# A survey of Fermi velocities in crystals of two elements

Here we compare 9 crystals of two elements in terms of their Fermi velocities. The values were computed with SCAN, using GPAW 26.7.0. These calculations start from structures previously relaxed with r2SCAN. It should be kept in mind that the mean atomic mass follows from the formula alone and is not a computed result.

<table>
<tr><th>crystal</th><th>mean Fermi velocity (×10⁵ m/s)</th><th>mean atomic mass (u)</th></tr>
<tr><td>LuGa3 (Cu3Au type)</td><td>8.46</td><td>96.0</td></tr>
<tr><td>Al2Rh (P4/mmm)</td><td>7.75</td><td>52.3</td></tr>
<tr><td>InP (rock salt)</td><td>7.11</td><td>72.9</td></tr>
<tr><td>MnIn2 (P4/mmm)</td><td>6.07</td><td>94.9</td></tr>
<tr><td>NbN (zinc blende)</td><td>3.95</td><td>53.5</td></tr>
<tr><td>TaGe (P6_3/mmc)</td><td>3.93</td><td>126.8</td></tr>
<tr><td>TiPd (CsCl type)</td><td>3.89</td><td>77.1</td></tr>
<tr><td>MoAs (I4_1md)</td><td>3.67</td><td>85.4</td></tr>
<tr><td>TiSb (zinc blende)</td><td>2.37</td><td>84.8</td></tr>
</table>

Of the crystals in the table, LuGa3 has the highest Fermi velocity, at 8.46 ×10⁵ m/s, and TiSb the lowest, at 2.37 ×10⁵ m/s. In this table, the mean atomic mass and the Fermi velocity show no clear relation to each other.